**The volume per atom, density of states near the Fermi level, density and formation energy of crystals of space group P3m1 that contain bismuth**

Calculations with PBE in VASP 6.6.1 give the volume per atom, density of states near the Fermi level, density and formation energy of the 10 crystals of space group P3m1 that contain bismuth collected in the table.

```
crystal    volume per atom (Å³)  DOS within 0.2 eV of the Fermi level (states/eV per atom)  density (g/cm³)  formation energy (eV/atom)
TaBiC2                   18.251                                                       0.35              9.4                      0.6884
AuPd3SnBi                18.962                                                       0.51             12.3                     -0.2699
CuAg2Bi                  20.552                                                       0.37              9.9                      0.2478
In2Cu2Bi                 22.076                                                       0.40              8.5                      0.1030
ZrPbBiN                  25.182                                                       0.41              8.6                     -0.5186
In2Ag2Bi                 25.541                                                       0.41              8.5                      0.0446
YbMnCrBi2                26.726                                                       0.49              8.7                     -0.0192
AlInBiP                  29.220                                                       0.25              5.4                     -0.0223
GaInBi2                  36.832                                                       0.10              6.8                      0.0394
GaTlBi2                  38.074                                                       0.22              7.5                      0.1501
```

Crystals with a larger volume per atom mostly have a lower density. The tendency has exceptions. One is YbMnCrBi2, which has a larger volume per atom than In2Cu2Bi (26.726 Å³ against 22.076 Å³) but a density of 8.7 g/cm³, higher than the 8.5 g/cm³ of In2Cu2Bi.

Likewise, GaTlBi2 and AlInBiP do not follow the pattern. The volume per atom of GaTlBi2 is larger than that of AlInBiP (38.074 Å³ and 29.220 Å³ respectively), whereas its density is higher (7.5 g/cm³ against 5.4 g/cm³). GaTlBi2 is the denser of the two even though its volume per atom is larger. This is because its atoms are heavier on average, 173 u against 95 u for AlInBiP, and density is the mean atomic mass divided by the volume per atom. Among the crystals listed, 4 contain indium. Their density averages 7.3 g/cm³, compared with 9.4 g/cm³ for the others.